**Calculated surface energy and mean nearest-neighbour distance of films that contain tellurium**

Below are 10 films that contain tellurium. For each, the surface energy and mean nearest-neighbour distance were calculated. The calculations used PET-OMAD-S in UPET.

| crystal | crystal structure | film | surface energy (J/m²) | mean nearest-neighbour distance (Å) |
|---|---|---|---|---|
| ReTeS(001) | F-43m | 15.3 Å | 0.55 | 2.461 |
| ZnHgTeSe(11-20) | R3m | 8.8 Å | 0.12 | 2.531 |
| PdPtTe2(11-20) | R3m | 8.0 Å | 0.76 | 2.606 |
| AuGe2SbTe5(11-20) | P3m1 | 4.2 Å | 0.24 | 2.696 |
| Hg3Te2Se(11-20) | P3m1 | 6.8 Å | 0.17 | 2.697 |
| MgHgTe2(110) | I-42d | 13.7 Å | 0.24 | 2.763 |
| GeSnTe2(11-20) | C2/m | 4.3 Å | 0.26 | 2.803 |
| GeSb2Te4(10-11) | R-3m | 3.7 Å | 0.41 | 2.858 |
| Pb2TeSe(010) | C2/m | 4.4 Å | 0.24 | 2.877 |
| Pb2TeS(010) | C2/m | 11.0 Å | 0.42 | 2.898 |

Pb2TeS(010) has the largest mean nearest-neighbour distance in the table, at 2.898 Å. ReTeS(001) has the smallest, at 2.461 Å. The table shows no clear relation between the surface energy and the mean nearest-neighbour distance.